What follows is a table of minimum direct gaps for 13 crystals that contain oxygen, computed with PBE in GPAW. Structures came from an earlier relaxation with LDA. Keep in mind that the mean atomic mass is simply worked out from the formula.

```
crystal             minimum direct gap (eV)  mean atomic mass (u)
ZnCdW2O8 (P2)                          2.95                 56.12
TiWO5 (I4mm)                           0.76                 44.53
YAlO3 (R-3)                            4.93                 32.78
TiSnPb2O6 (P4/mmm)                     2.40                 67.70
WO3 (P-42_1m)                          1.10                 57.96
Si3SnO8 (R3m)                          3.34                 27.58
KLaHf2O6 (Pmm2)                        3.76                 63.10
Na3TaSb2O9 (P-3m1)                     2.43                 42.50
SrCaPb2O6 (Imm2)                       0.75                 63.81
BaCaHf2O6 (Pm)                         3.85                 63.04
TiCl2O (P4/mmm)                        1.32                 33.69
Cs2RbTaO8 (I-42m)                      3.83                 55.02
WAs2O7 (P2_1/c)                        2.72                 44.57
```

In this table, mean atomic mass and minimum direct gap don't appear to be related in any clear way.

As with any calculation of this kind, it is not clear from these results whether all of these crystals can be made. Some have never been made.